### Band gaps for a set of crystals that contain lanthanum

For 6 crystals that contain lanthanum we computed the band gaps at the RPBE level in VASP. The results are given in the following table. We took structures that had already been relaxed with PBE. Unlike the other columns, the mean atomic mass is simply worked out from the formula.

| crystal | structure | band gap (eV) | mean atomic mass (u) |
|---|---|---|---|
| LaNiBN | P4/nmm | 0.0 | 55.6 |
| LaNiSi | I4_1md | 0.0 | 75.2 |
| La5In3 | P6_3/mcm | 0.0 | 129.9 |
| NaLaTi2O6 | I-42m | 2.1 | 35.4 |
| LaScNb2O8 | I-4 | 3.5 | 41.5 |
| LaLuNb2O8 | I-4 | 4.0 | 52.3 |

Among the 3 crystals that contain oxygen, the mean band gap comes to 3.2 eV. The other crystals reach a mean of 0.0 eV. There is a tendency for a larger band gap to come with a lower mean atomic mass, with some exceptions. The trend does not hold for LaLuNb2O8 and NaLaTi2O6. The band gap is 4.0 eV for LaLuNb2O8 and 2.1 eV for NaLaTi2O6, while the mean atomic mass is 52.3 u for LaLuNb2O8, which is higher than the 35.4 u of NaLaTi2O6.